## Table of volume per atom and formation energy for crystals of space group R3m that contain tin

What follows are calculated volume per atom and formation energy for 13 crystals of space group R3m that contain tin. I did the calculations in GPAW 26.7.0 at the PBEsol level.

```
crystal     volume per atom (Å³)  formation energy (eV/atom)
ZnSnBi2                   33.625                      0.1094
GeSn3Te4                  29.979                     −0.2199
GeSnTeSe                  26.217                     −0.2626
HfSiSn2O8                 25.718                     −2.0746
RuSnAs2                   23.646                      0.1689
In3Au2Sn                  23.544                     −0.2488
ZnSnTeC                   21.329                      0.4122
Li2CdGe2Sn                20.781                     −0.2006
Sc2Ni2SnTe                18.410                     −0.8635
AlAgAu5Sn                 17.743                     −0.1090
Li4Au2SiSn                15.286                     −0.5166
ZnSnN2                    13.450                      0.0416
LiFe6Ge3Sn                13.017                     −0.1337
```

There is no pattern I can make out linking formation energy to volume per atom for these crystals. If I take only the 3 crystals that contain lithium, the volume per atom averages 16.361 Å³. The others average 23.366 Å³.